# Data on films with (100) faces: ionisation energy, minimum direct gap and electron affinity

The table below lists the ionisation energy, minimum direct gap and electron affinity of 17 films with (100) faces, calculated with HSE06@PBE in GPAW 26.7.0. All calculations use structures relaxed beforehand with PBE.

| crystal | crystal structure | film | ionisation energy (eV) | minimum direct gap (eV) | electron affinity (eV) |
|---|---|---|---|---|---|
| KNaSe(100) | Pnma | 8.1 Å | 4.118 | 2.5 | 1.65 |
| YZnAsO(100) | P4/nmm | 4.0 Å | 4.712 | 1.7 | 2.98 |
| LiP5(100) | Pna2_1 | 10.5 Å | 4.880 | 1.4 | 3.57 |
| AlGa2SbP2(100) | I-4m2 | 8.1 Å | 5.096 | 1.5 | 3.80 |
| Al3As2N(100) | I-4m2 | 9.4 Å | 5.143 | 1.2 | 3.96 |
| Te5Se(100) | P2 | 17.4 Å | 5.250 | 1.0 | 4.50 |
| Al4N3F3(100) | C2 | 4.1 Å | 5.291 | 1.7 | 3.69 |
| Al6Sb2AsP3(100) | C2 | 18.4 Å | 5.566 | 1.4 | 4.20 |
| AlIn2N3(100) | Cmc2_1 | 10.3 Å | 5.996 | 1.8 | 4.21 |
| PdPtS2(100) | – | 9 Å, S at the surface | 6.224 | 1.1 | 5.24 |
| LaClO(100) | P4/nmm | 6.2 Å | 6.540 | 5.8 | 0.94 |
| GaAlN2(100) | Pmn2_1 | 7.9 Å | 6.612 | 3.4 | 3.25 |
| MgH2(100) | rutile | 13.5 Å | 6.860 | 4.8 | 2.36 |
| Li3AgBrCl3(100) | I4mm | 7.8 Å | 7.089 | 4.9 | 2.80 |
| ZrO2(100) | I4_1/amd | 4.0 Å | 8.329 | 6.0 | 2.36 |
| HfSnO4(100) | Cmmm | 13.7 Å | 8.744 | 3.1 | 5.76 |
| MgTa2O6(100) | P4_2/mnm | 9.5 Å | 9.285 | 5.1 | 4.20 |

In general, a higher ionisation energy goes with a larger minimum direct gap in this table, though not in every case. For PdPtS2(100) and KNaSe(100), the tendency is reversed. Although PdPtS2(100) has the higher ionisation energy (6.224 eV against 4.118 eV), its minimum direct gap of 1.1 eV is smaller than that of KNaSe(100), 2.5 eV. Likewise, the pair of HfSnO4(100) and LaClO(100) does not follow the pattern, since HfSnO4(100) has the higher ionisation energy (8.744 eV against 6.540 eV) while its minimum direct gap (3.1 eV) is smaller than that of LaClO(100) (5.8 eV). With almost equal ionisation energy, 6.540 eV for LaClO(100) and 6.612 eV for GaAlN2(100), the two differ clearly in minimum direct gap: 5.8 eV against 3.4 eV.